The Fermi velocities of 17 crystals that contain niobium are given below. These values come from calculations with PBEsol in ABINIT 10.8.3. The crystal structures were relaxed beforehand with PBE. Note on the mass column: it comes from the formula alone, not from the calculations.

```
crystal   structure  mean atomic mass (u)  mean Fermi velocity (×10⁵ m/s)
TaNb      CsCl type                136.93                           5.279
TiNbB2       P4/mmm                 40.60                           6.628
ScNbH2         Pmmm                 34.97                           3.158
Ti3Nb          Amm2                 59.13                           2.661
NbCrCN         P3m1                 42.73                           2.606
TiNbSi2      P4/mmm                 49.24                           3.736
NbVC2         P-6m2                 41.97                           4.350
NbMoCN         P3m1                 53.72                           3.589
HfNbC2       P4/mmm                 73.85                           6.931
NbVC2          R-3m                 41.97                           4.716
Nb2C      CdI2 type                 65.94                           3.002
Ti3Nb    Cu3Au type                 59.13                           3.367
NbN       rock salt                 53.46                           8.355
NbN        wurtzite                 53.46                           3.209
Nb3Si    Cu3Au type                 76.70                           3.035
NbN       NiAs type                 53.46                           4.518
NbAlCo2      P4/mmm                 59.44                           3.723
```

Does the mean atomic mass follow the Fermi velocity? For these crystals, no clear pattern emerges. For NbN (rock salt) the Fermi velocity is 8.355 ×10⁵ m/s, the highest value in the table. For NbCrCN it is 2.606 ×10⁵ m/s, the lowest value.